# Calculated minimum direct gaps of crystals that contain arsenic

For 12 crystals that contain arsenic, the minimum direct gaps were calculated in GPAW at the LDA level and are listed in the table. Structure relaxation was done earlier, with HSE06. The mean atomic mass is not a calculated result. It follows from the formula.

| crystal | structure | mean atomic mass (u) | minimum direct gap (eV) |
|---|---|---|---|
| Ba2Ca2BiAsS | I4mm | 96 | 0.427 |
| ZnSnAsP | I2_12_12_1 | 72 | 0.202 |
| Al3Ga3Sb2As3P | Cm | 66 | 0.894 |
| Al2Ga3As5 | Imm2 | 64 | 0.836 |
| MgSnAsP | I2_12_12_1 | 62 | 0.759 |
| SrZnAsF | P4/nmm | 62 | 0.580 |
| GaAlAs2 | P3m1 | 62 | 0.719 |
| AlGa2As2P | Imm2 | 58 | 1.150 |
| Al4Sb2AsP | Cm | 57 | 1.010 |
| B2SbAs | Cm | 55 | 0.625 |
| Ga3AsN2 | Cmc2_1 | 52 | 1.319 |
| KMg4As2P | P4/mmm | 40 | 1.330 |

The minimum direct gap is largest for KMg4As2P and smallest for ZnSnAsP, with values of 1.330 eV and 0.202 eV. The minimum direct gap mostly runs against the mean atomic mass. A crystal whose mean atomic mass is higher usually has a smaller minimum direct gap. An exception appears with Al3Ga3Sb2As3P, whose mean atomic mass of 66 u exceeds that of B2SbAs (55 u). Its minimum direct gap, 0.894 eV, is nevertheless larger than that of B2SbAs, 0.625 eV. The same happens for Al2Ga3As5 compared with SrZnAsF. With 64 u against 62 u, Al2Ga3As5 has the higher mean atomic mass of the two, while its minimum direct gap (0.836 eV) is larger than that of SrZnAsF (0.580 eV).